# Worked example on point defects in crystals that contain selenium: substitution energy and density of states near the Fermi level

The table below listed the substitution energy and density of states near the Fermi level of 7 point defects in crystals that contain selenium, all calculated with PBEsol in GPAW 26.7.0.

```json
[
  {"crystal": "GeSb2Te2Se2", "crystal structure": "R-3m", "defect": "Br-doped, cell of 28 atoms", "substitution energy (eV)": -0.35, "DOS within 0.4 eV of the Fermi level (states/eV per atom)": 0.377},
  {"crystal": "InAgSe2", "crystal structure": "R-3m", "defect": "Pb-doped, cell of 28 atoms", "substitution energy (eV)": 0.10, "DOS within 0.4 eV of the Fermi level (states/eV per atom)": 0.346},
  {"crystal": "Bi2Se", "crystal structure": "I4_1/amd", "defect": "Te-doped, cell of 24 atoms", "substitution energy (eV)": 0.25, "DOS within 0.4 eV of the Fermi level (states/eV per atom)": 0.340},
  {"crystal": "Mg2CdSnSe4", "crystal structure": "P4/mmm", "defect": "In-doped, cell of 32 atoms", "substitution energy (eV)": 0.21, "DOS within 0.4 eV of the Fermi level (states/eV per atom)": 0.114},
  {"crystal": "PdSe2", "crystal structure": "Pa-3", "defect": "Co-doped, cell of 24 atoms", "substitution energy (eV)": -0.19, "DOS within 0.4 eV of the Fermi level (states/eV per atom)": 0.582},
  {"crystal": "Cu3AsSe4", "crystal structure": "I-42m", "defect": "Ge-doped, cell of 32 atoms", "substitution energy (eV)": -0.96, "DOS within 0.4 eV of the Fermi level (states/eV per atom)": 0.377},
  {"crystal": "Cu3Se2", "crystal structure": "Cmm2", "defect": "I-doped, cell of 30 atoms", "substitution energy (eV)": 0.28, "DOS within 0.4 eV of the Fermi level (states/eV per atom)": 0.448}
]
```

Knowing the substitution energy of a crystal in this set did not tell us much about its density of states near the Fermi level. The highest substitution energy in the table belonged to I-doped Cu3Se2, at 0.28 eV, while Ge-doped Cu3AsSe4 had the lowest substitution energy, at -0.96 eV.

We treated the defects as neutral and referred their energies to the pure elements as the source and sink of atoms.